## Point defects in crystals that contain titanium: calculated distance to the site's neighbours and density of states near the Fermi level

For 9 point defects in crystals that contain titanium, the table gives the distance to the site's neighbours and density of states near the Fermi level as we calculate them with PBE, using Quantum ESPRESSO 7.5.

| crystal | crystal structure | defect | mean distance to neighbours (Å) | DOS within 0.4 eV of the Fermi level (states/eV per atom) |
|---|---|---|---|---|
| Ti3Ir | Pm-3n | 25% Cd | 2.905 | 1.29 |
| TiAl | Pmmm | 8.33% Zn | 2.891 | 0.90 |
| Ti2O | CdI2 type | 25% V | 2.080 | 0.60 |
| Ti3PtSi4 | Pm | 25% Al | 2.669 | 0.58 |
| Ti4Si7Ge | C2 | 14.3% Ga | 2.727 | 0.45 |
| Ti4Al2CN | P-3m1 | Ga-doped, cell of 32 atoms | 2.942 | 0.43 |
| ZrTiN2 | P4/mmm | B-doped, cell of 32 atoms | 2.234 | 0.42 |
| Ti2Ta2NbC5 | C2/m | 10% B | 2.239 | 0.31 |
| TiNbSi4 | F222 | 25% Zr | 2.906 | 0.29 |

The density of states near the Fermi level does not follow the distance to the site's neighbours in any clear way in this set. We find nearly the same distance to the site's neighbours for Ti3Ir with 25% Cd and TiNbSi4 with 25% Zr, 2.905 Å and 2.906 Å, while their values of density of states near the Fermi level, 1.29 states/eV per atom and 0.29 states/eV per atom, differ clearly.